**Crystals that contain cobalt: calculated density of states at the Fermi level and maximum atomic spin moment**

The density of states at the Fermi level and maximum atomic spin moment shown below for 6 crystals that contain cobalt were calculated with LDA, with every run done in GPAW. The structures were not relaxed with the method used for these calculations. They come from an earlier relaxation with PBEsol.

```
crystal,DOS at the Fermi level (states/eV per atom),max. spin moment of an atom (μB)
La2MnCoPb2 (P-4m2),1.19,3.1
Y2MnCoPb2 (P-4m2),1.38,2.9
Co2Ru (CdI2 type),1.44,1.2
Nb3Co3SiGe2 (P-62m),1.01,0.2
Ti3Co3SiGe2 (P-62m),0.97,0.0
NbMnTlCo (F-43m),0.34,0.0
```

At the two ends of the density of states at the Fermi level range stand Co2Ru, at the top with 1.44 states/eV per atom, and NbMnTlCo, at the bottom with 0.34 states/eV per atom. Crystals with a higher density of states at the Fermi level tend to have a larger maximum atomic spin moment as well, though not without exceptions. The trend has exceptions. Co2Ru has a higher density of states at the Fermi level than La2MnCoPb2 (1.44 states/eV per atom against 1.19 states/eV per atom), yet its maximum atomic spin moment, 1.2 μB, is smaller than that of La2MnCoPb2, 3.1 μB.